Net spin moment per atom and degree of spin polarisation near the Fermi level of crystals that contain vanadium

We run PW91 calculations in SIESTA 5.4.2 on 13 crystals that contain vanadium and collect their net spin moment per atom and degree of spin polarisation near the Fermi level in the table below. We take the crystal structures as relaxed beforehand with PBEsol, and compute everything here on top of them.

```
crystal	structure	net moment per atom (μB)	degree of spin polarisation (%)
VBO3	R-3c	0.4	100.0
V2AlGaO6	R3	0.4	100.0
VSnO4	Cmmm	0.2	100.0
NaLiV2Se4	P2/m	0.5	100.0
VPtSi	half-Heusler	0.3	99.5
TiV2RuO6	R3	0.4	94.6
VWO5	Amm2	0.1	73.5
Hf2VRu2N5	I4/mmm	0.1	35.7
VMnC2	Amm2	0.2	28.7
TiVSi	half-Heusler	1.2	21.4
VFeC	P3m1	0.4	19.8
Hf2Nb2VN5	I4/mmm	0.1	17.8
VMnNi6	Pmm2	0.5	0.3
```

Group the 5 crystals that contain oxygen together, and their mean degree of spin polarisation near the Fermi level comes to 93.6 %. The rest come to 40.4 %. We find no clear link between degree of spin polarisation near the Fermi level and net spin moment per atom across this table.